Below are mean nearest-neighbour distance, density of states near the Fermi level and density of 10 crystals of three elements. The values come from PBE calculations run in VASP 6.6.1. Atomic masses were taken from the formulas. They are not calculation output.

| crystal | mean nearest-neighbour distance (Å) | mean atomic mass (u) | DOS within 0.2 eV of the Fermi level (states/eV per atom) | density (g/cm³) |
|---|---|---|---|---|
| YSn2Pb (P4/mmm) | 3.3712 | 133 | 0.5 | 8.07 |
| La2Al2I (P6_3/mmc) | 3.0000 | 92 | 0.4 | 5.13 |
| CuHg2Ir (P4/mmm) | 2.8044 | 164 | 0.4 | 15.97 |
| Nb2CuIr (Pmm2) | 2.7571 | 110 | 0.9 | 11.60 |
| AlCuPt2 (P4/mmm) | 2.6673 | 120 | 0.2 | 14.14 |
| NiPdSn2 (P2_1/m) | 2.6074 | 101 | 0.4 | 8.95 |
| Ni2PI (P-6m2) | 2.4515 | 69 | 0.8 | 6.69 |
| WBrN (Cmmm) | 2.2113 | 93 | 0.7 | 9.20 |
| CrRu3N4 (P-6m2) | 2.0537 | 51 | 0.7 | 9.05 |
| GaCuO2 (R3m) | 1.9248 | 41 | 0.4 | 5.46 |

In most pairs of crystals, the one with the larger mean nearest-neighbour distance also has the higher mean atomic mass. Compare La2Al2I and AlCuPt2: mean nearest-neighbour distance is 3.0000 Å and 2.6673 Å, mean atomic mass is 92 u and 120 u. So La2Al2I has the larger mean nearest-neighbour distance but the lower mean atomic mass. Mean nearest-neighbour distance ranges from 1.9248 Å for GaCuO2 to 3.3712 Å for YSn2Pb. The mean nearest-neighbour distance of CuHg2Ir and Nb2CuIr is almost equal, 2.8044 Å and 2.7571 Å. Their mean atomic mass differs clearly: 164 u against 110 u.